This table contains the mean nearest-neighbour distance and density of 7 crystals that contain aluminium. All values were obtained from calculations with r2SCAN in VASP.

| crystal | structure | mean nearest-neighbour distance (Å) | density (g/cm³) |
|---|---|---|---|
| AlGaIn6Te8 | Amm2 | 2.841 | 5.680 |
| Al2In3Sb4As | Imm2 | 2.695 | 5.086 |
| AlAgRe2 | P4/mmm | 2.645 | 14.142 |
| Al2Ga2In2Sb5As | Pm | 2.634 | 5.105 |
| Al2Ru | Pnma | 2.560 | 6.204 |
| BaNb2Al2Pb3O12 | I4mm | 2.094 | 7.979 |
| Al3InN4 | I4/mmm | 2.040 | 5.497 |

The mean nearest-neighbour distance ranges from 2.040 Å for Al3InN4 to 2.841 Å for AlGaIn6Te8. There is no evident relation in this table between the density of a crystal and its mean nearest-neighbour distance.